## Calculated minimum direct gap, ionisation energy, electron affinity and surface energy of films with (11-20) faces that contain arsenic

In the table, 16 films with (11-20) faces that contain arsenic are listed together with their minimum direct gap, ionisation energy, electron affinity and surface energy, obtained from r2SCAN calculations performed in VASP.

| crystal | crystal structure | film | minimum direct gap (eV) | ionisation energy (eV) | electron affinity (eV) | surface energy (J/m²) |
|---|---|---|---|---|---|---|
| CaAgAs(11-20) | P6_3/mmc | 6.6 Å | 0.3 | 4.519 | 4.176 | 0.95 |
| AlGa2Sb2As(11-20) | P3m1 | 4.2 Å | 1.8 | 5.304 | 3.656 | 0.47 |
| Al4Sb3As(11-20) | R3m | 8.5 Å | 1.5 | 5.221 | 4.101 | 0.63 |
| In2AsP(11-20) | P3m1 | 6.3 Å | 1.6 | 5.560 | 4.137 | 0.61 |
| Ga2AsN(11-20) | R3m | 3.6 Å | 2.6 | 5.689 | 3.302 | 0.23 |
| Al5As3P2(11-20) | R3m | 4.0 Å | 2.5 | 6.085 | 3.629 | 0.73 |
| AlTlAsP(11-20) | P3m1 | 12.3 Å | 0.8 | 4.992 | 4.244 | 0.41 |
| Ga5Sb2As2P(11-20) | R3m | 6.2 Å | 0.6 | 5.149 | 4.691 | 0.63 |
| InAs(11-20) | wurtzite | 6.4 Å | 1.5 | 5.445 | 4.112 | 0.55 |
| KSn2AsBr2(11-20) | P-6m2 | 6.3 Å | 0.4 | 4.472 | 4.125 | 0.29 |
| AlGa4As5(11-20) | R3m | 4.0 Å | 2.2 | 5.564 | 3.589 | 0.59 |
| Ga2SbAs(11-20) | P3m1 | 8.3 Å | 1.5 | 5.156 | 3.833 | 0.47 |
| In3AsP2(11-20) | P3m1 | 4.2 Å | 2.1 | 5.517 | 3.497 | 0.54 |
| GaAlAs2(11-20) | R3m | 4.0 Å | 2.3 | 5.707 | 3.625 | 0.63 |
| AlInAsP(11-20) | P3m1 | 4.1 Å | 2.5 | 5.881 | 3.556 | 0.60 |
| GaInAsN(11-20) | P3m1 | 5.6 Å | 1.0 | 5.335 | 4.615 | 0.73 |

In general, the minimum direct gap is larger where the ionisation energy is higher. A counterexample is InAs(11-20), whose ionisation energy (5.445 eV) is higher than that of AlGa2Sb2As(11-20) (5.304 eV) but whose minimum direct gap (1.5 eV) is smaller than the value for AlGa2Sb2As(11-20) (1.8 eV). GaInAsN(11-20) and Al4Sb3As(11-20) likewise depart from the tendency. The ionisation energy of GaInAsN(11-20) is higher (5.335 eV versus 5.221 eV), but its minimum direct gap of 1.0 eV is smaller than the 1.5 eV obtained for Al4Sb3As(11-20). Of the crystals listed, Al5As3P2(11-20) has the highest ionisation energy, 6.085 eV, and KSn2AsBr2(11-20) has the lowest ionisation energy, 4.472 eV.